The density of states near the Fermi level, outward shift of the neighbours and maximum shift of a host atom of point defects in crystals that contain lithium from calculation

The table that follows gives calculated values of density of states near the Fermi level, outward shift of the neighbours and maximum shift of a host atom for 11 point defects in crystals that contain lithium. All calculations were run in VASP with PBEsol.

```json
[
  {"crystal": "LiPd2Ge", "crystal structure": "Heusler", "defect": "Pd-on-Ge antisite, cell of 32 atoms", "DOS within 0.4 eV of the Fermi level (states/eV per atom)": 0.44, "mean outward shift of neighbours (Å)": 0.11, "max. shift of a host atom (Å)": 0.1},
  {"crystal": "Li3Cd", "crystal structure": "Fm-3m", "defect": "Cd-on-Li antisite (next to 8 Li), cell of 32 atoms", "DOS within 0.4 eV of the Fermi level (states/eV per atom)": 0.40, "mean outward shift of neighbours (Å)": -0.02, "max. shift of a host atom (Å)": 0.0},
  {"crystal": "Li2GaRh", "crystal structure": "I-4m2", "defect": "Rh-on-Ga antisite, −3% biaxial strain in the (001) plane, cell of 32 atoms", "DOS within 0.4 eV of the Fermi level (states/eV per atom)": 0.39, "mean outward shift of neighbours (Å)": -0.01, "max. shift of a host atom (Å)": 0.0},
  {"crystal": "Li3Ag", "crystal structure": "Fm-3m", "defect": "Ag-on-Li antisite (next to 8 Li), cell of 32 atoms", "DOS within 0.4 eV of the Fermi level (states/eV per atom)": 0.37, "mean outward shift of neighbours (Å)": -0.06, "max. shift of a host atom (Å)": 0.1},
  {"crystal": "LiAl2Rh", "crystal structure": "I4/mmm", "defect": "Al-on-Li antisite, +2% biaxial strain in the (001) plane, cell of 32 atoms", "DOS within 0.4 eV of the Fermi level (states/eV per atom)": 0.35, "mean outward shift of neighbours (Å)": 0.02, "max. shift of a host atom (Å)": 0.1},
  {"crystal": "Li3Pb", "crystal structure": "Fm-3m", "defect": "Pb vacancy, cell of 31 atoms", "DOS within 0.4 eV of the Fermi level (states/eV per atom)": 0.33, "mean outward shift of neighbours (Å)": 0.03, "max. shift of a host atom (Å)": 0.2},
  {"crystal": "LiHg", "crystal structure": "R-3m", "defect": "Li vacancy, cell of 31 atoms", "DOS within 0.4 eV of the Fermi level (states/eV per atom)": 0.33, "mean outward shift of neighbours (Å)": -0.04, "max. shift of a host atom (Å)": 0.1},
  {"crystal": "Li3Au", "crystal structure": "Fm-3m", "defect": "Li vacancy (next to 8 Li), cell of 31 atoms", "DOS within 0.4 eV of the Fermi level (states/eV per atom)": 0.32, "mean outward shift of neighbours (Å)": -0.20, "max. shift of a host atom (Å)": 0.2},
  {"crystal": "Li2CdAu", "crystal structure": "Heusler", "defect": "Cd vacancy, cell of 31 atoms", "DOS within 0.4 eV of the Fermi level (states/eV per atom)": 0.30, "mean outward shift of neighbours (Å)": -0.20, "max. shift of a host atom (Å)": 0.2},
  {"crystal": "Li7Sn2", "crystal structure": "Cmmm", "defect": "Sn vacancy (next to 14 Li), cell of 35 atoms", "DOS within 0.4 eV of the Fermi level (states/eV per atom)": 0.22, "mean outward shift of neighbours (Å)": 0.09, "max. shift of a host atom (Å)": 0.3},
  {"crystal": "Li2AlAuAs2", "crystal structure": "R3m", "defect": "Li vacancy (4-fold site), cell of 23 atoms", "DOS within 0.4 eV of the Fermi level (states/eV per atom)": 0.13, "mean outward shift of neighbours (Å)": -0.32, "max. shift of a host atom (Å)": 0.3}
]
```

The density of states near the Fermi level ranges from 0.13 states/eV per atom for the Li vacancy in Li2AlAuAs2 to 0.44 states/eV per atom for the Pd-on-Ge antisite in LiPd2Ge. A larger maximum shift of a host atom generally goes along with a lower density of states near the Fermi level in this table. Counter to this trend, the maximum shift of a host atom of the Pd-on-Ge antisite in LiPd2Ge (0.1 Å) is larger than that of the Rh-on-Ga antisite in Li2GaRh (0.0 Å), and yet the density of states near the Fermi level of the Pd-on-Ge antisite in LiPd2Ge (0.44 states/eV per atom) is higher than that of the Rh-on-Ga antisite in Li2GaRh (0.39 states/eV per atom). Taken together, the 3 crystals that contain gold reach a mean density of states near the Fermi level of 0.25 states/eV per atom. For the remaining crystals the mean is 0.35 states/eV per atom.